## Results for crystals that contain oxygen: effective electron mass and band gap

For 6 crystals that contain oxygen, I calculated the effective electron mass and band gap with PBEsol, using FLEUR. The values are collected below. Structural relaxation was carried out separately, with r2SCAN, prior to these calculations. The mean atomic mass follows from the formula alone and was not calculated.

| crystal | structure | electron mass (mₑ) | mean atomic mass (u) | band gap (eV) |
|---|---|---|---|---|
| Sn2SeO3 | R-3m | 0.27 | 61 | 1.6 |
| Al2Si2O7 | Fd-3m | 0.37 | 20 | 3.7 |
| YSc2InO6 | R3 | 0.50 | 39 | 3.6 |
| CaO | rock salt | 0.56 | 28 | 3.6 |
| Ta2ZnO6 | P4_2/mnm | 0.90 | 58 | 2.8 |
| Cu2O | Pn-3m | 0.94 | 48 | 0.5 |

The largest band gap in the table belongs to Al2Si2O7 (3.7 eV), and the smallest to Cu2O (0.5 eV). The band gap and the mean atomic mass broadly move in opposite directions. Crystals with a larger band gap mostly have a lower mean atomic mass. One departure from the trend: Sn2SeO3 has a larger band gap than Cu2O (1.6 eV versus 0.5 eV), while its mean atomic mass is higher (61 u versus 48 u). It is usual for PBEsol to give band gaps below the measured ones.